## Densities of states near the Fermi level of crystals of space group P-6m2

PBE calculations in CP2K gave the densities of states near the Fermi level listed here for 7 crystals of space group P-6m2. Each structure was first relaxed with rVV10. The mean atomic mass follows directly from the formula.

```
crystal  DOS within 0.2 eV of the Fermi level (states/eV per atom)  mean atomic mass (u)
ReMoSe4                                                      0.678                  99.7
ReBrN                                                        0.645                  93.4
TcBrN                                                        0.805                  63.6
OsBrN                                                        0.854                  94.7
ReMoTe4                                                      0.577                 132.1
ReMoS4                                                       0.502                  68.4
WBrN                                                         0.811                  92.6
```

The highest density of states near the Fermi level belongs to OsBrN (0.854 states/eV per atom), the lowest to ReMoS4 (0.502 states/eV per atom). Here mean atomic mass and density of states near the Fermi level vary without a clear connection.